Using VASP 6.6.1 with r2SCAN, we computed the density of states near the Fermi level and defect formation energy for a set of 11 hydrogen interstitials, listed in the table that follows.

| crystal | crystal structure | defect | DOS within 0.4 eV of the Fermi level (states/eV per atom) | defect formation energy (eV) |
|---|---|---|---|---|
| Ta8Pt | I4/mmm | H interstitial, cell of 28 atoms | 0.72 | -0.27 |
| LaS | rock salt | H interstitial, cell of 33 atoms | 0.51 | -0.11 |
| Hf2AlN | P6_3/mmc | H interstitial, cell of 33 atoms | 0.32 | -0.07 |
| Nb2Cr2CN | P2_1/m | H interstitial, cell of 25 atoms | 0.41 | 0.13 |
| Al4CuIr | R-3m | H interstitial, cell of 25 atoms | 0.34 | 0.43 |
| LiHg | CsCl type | H interstitial, cell of 33 atoms | 0.29 | 0.55 |
| Zr2TaC2N | I4/mmm | H interstitial, cell of 31 atoms | 0.25 | 1.38 |
| Zr2HfCN2 | P3m1 | H interstitial, cell of 25 atoms | 0.28 | 1.53 |
| HfTi4N5 | R-3m | H interstitial, cell of 41 atoms | 0.37 | 1.99 |
| MnB2 | P6/mmm | H interstitial, cell of 25 atoms | 0.23 | 2.33 |
| Sr2TiTaO6 | P4/mmm | H interstitial, cell of 31 atoms | 0.21 | 2.81 |

There is a general tendency for a higher density of states near the Fermi level to come with a lower defect formation energy, with some exceptions. Compare the H interstitial in HfTi4N5 with the H interstitial in LiHg: the density of states near the Fermi level is higher for the H interstitial in HfTi4N5 (0.37 states/eV per atom against 0.29 states/eV per atom), while the defect formation energy is higher (1.99 eV against 0.55 eV). Among these crystals, the H interstitial in Ta8Pt has the highest density of states near the Fermi level, at 0.72 states/eV per atom, while the H interstitial in Sr2TiTaO6 has the lowest density of states near the Fermi level, at 0.21 states/eV per atom. The defects are neutral, and their energies refer to atoms exchanged with the pure elements.